## Crystals that contain selenium: calculated Fermi velocity and density of states near the Fermi level

This entry collects Fermi velocity and density of states near the Fermi level for 12 crystals that contain selenium. The values come from PBE calculations carried out in FLEUR. The geometries come from an earlier relaxation with PBEsol.

```
crystal   structure  mean Fermi velocity (×10⁵ m/s)  DOS within 0.2 eV of the Fermi level (states/eV per atom)
KTiSe2          R3m                           2.005                                                      0.450
CrCuTeSe       P3m1                           3.274                                                      0.231
CrNiSe2       P-3m1                           3.339                                                      0.596
InAuSe2        P3m1                           3.494                                                      0.180
AuBiSeO         R3m                           3.525                                                      0.159
ZnHgSe2        R-3m                           4.955                                                      0.406
AuBiSeS         R3m                           5.806                                                      0.196
HgSnSe2        R-3m                           7.169                                                      0.391
ZnPbSeS      P4/mmm                           7.225                                                      0.213
AuSbSeS        Amm2                           8.141                                                      0.237
YSe       rock salt                           8.531                                                      0.491
TeSe         P4/mmm                          14.681                                                      0.526
```

The highest density of states near the Fermi level here belongs to CrNiSe2 (0.596 states/eV per atom), and the lowest to AuBiSeO (0.159 states/eV per atom). The density of states near the Fermi level shows no obvious dependence on the Fermi velocity across the table. Whether each of these crystals can actually be made is not settled by such calculations. Some are known only on paper.